Here is a table of 10 crystals of space group P6_3/mcm that contain tin with their mean nearest-neighbour distance and lattice parameter c, all calculated with PET-OMat-S in UPET.

| crystal | mean nearest-neighbour distance (Å) | c (Å) |
|---|---|---|
| La5Sn3 | 3.3131 | 6.9219 |
| Mn5Sn3 | 2.6639 | 5.2170 |
| Zr5AuSn3 | 2.9244 | 5.9529 |
| Hf5CoSn3 | 2.7776 | 5.7732 |
| Zr5CuSn3 | 2.8493 | 5.8618 |
| Lu5Sn3 | 3.0518 | 6.3686 |
| Ti5Sn3 | 2.7527 | 5.4547 |
| Sc5Sn3 | 2.9330 | 6.0940 |
| Hf5GaSn3 | 2.8499 | 5.8379 |
| Hf5CuSn3 | 2.8129 | 5.8242 |

On the whole, the mean nearest-neighbour distance rises along with the lattice parameter c: where the lattice parameter c is larger, the mean nearest-neighbour distance is usually larger too. Zr5CuSn3 goes against this. Its lattice parameter c is larger than that of Hf5GaSn3 (5.8618 Å against 5.8379 Å), yet its mean nearest-neighbour distance is smaller (2.8493 Å against 2.8499 Å).